We calculated the band gap, elastic constant C44 and mean nearest-neighbour distance of 8 crystals that contain selenium with AM05, using VASP, and collect the results here.

```
crystal,structure,band gap (eV),C44 (GPa),mean nearest-neighbour distance (Å)
Be4Se3O,P-43m,1.514,81.70,1.9376
Zn2SeS,P-4m2,1.629,43.46,2.3665
WSe3,ReO3 type,0.000,15.31,2.4445
ZnSe,zinc blende,1.305,39.90,2.4478
Zn3Te2Se,P3m1,0.643,22.25,2.5404
Hg2SeS,P-4m2,0.000,23.17,2.5938
NaLiSe,half-Heusler,2.570,8.93,2.8004
SnSe,rock salt,0.000,18.98,2.9762
```

In this table, Be4Se3O has the highest elastic constant C44, at 81.70 GPa, and NaLiSe the lowest, at 8.93 GPa. Crystals with a higher elastic constant C44 mostly have a smaller mean nearest-neighbour distance, though the trend is not strict. The trend does not hold for Hg2SeS and WSe3. With 23.17 GPa against 15.31 GPa, Hg2SeS has the higher elastic constant C44, and still its mean nearest-neighbour distance, at 2.5938 Å, is larger than that of WSe3, at 2.4445 Å. With AM05, calculated band gaps tend to come out smaller than measured values.